For 12 crystals that contain oxygen we calculated the effective electron mass and minimum direct gap with r2SCAN in GPAW, and the table collects the results. These calculations use structures that were relaxed with a different method, PBE. The column with the mean atomic mass needs no calculation at all. You can read it off the formula. One caution: from calculations like these we cannot tell whether all of these crystals can be made, and some of them exist only on paper.

\begin{tabular}{lrrrr}
\hline
crystal & structure & electron mass (mₑ) & mean atomic mass (u) & minimum direct gap (eV) \\
\hline
TiSiO4 & I4\_1md & 2.231 & 23 & 2.04 \\
Ti2N2O & Cmc2\_1 & 0.924 & 28 & 2.46 \\
NaLiTa2O6 & R3 & 0.923 & 49 & 3.81 \\
Si3SnO8 & C2 & 0.785 & 28 & 4.11 \\
GeCO4 & C2 & 0.686 & 25 & 4.66 \\
Sr2ZrTiO6 & P4/mmm & 0.682 & 41 & 2.87 \\
AlAuO2 & R-3m & 0.539 & 64 & 2.31 \\
SrZrO3 & cubic perovskite & 0.524 & 45 & 4.20 \\
SrY2SnO6 & R32 & 0.469 & 48 & 1.97 \\
ZrSnPb2O6 & P4mm & 0.381 & 72 & 2.97 \\
SiGeO4 & I4\_1md & 0.338 & 27 & 3.38 \\
LuInO3 & R32 & 0.299 & 68 & 2.86 \\
\hline
\end{tabular}

Knowing the mean atomic mass of a crystal here doesn't let you guess its minimum direct gap. There is no clear pattern between them. The minimum direct gap spans from 1.97 eV for SrY2SnO6 up to 4.66 eV for GeCO4.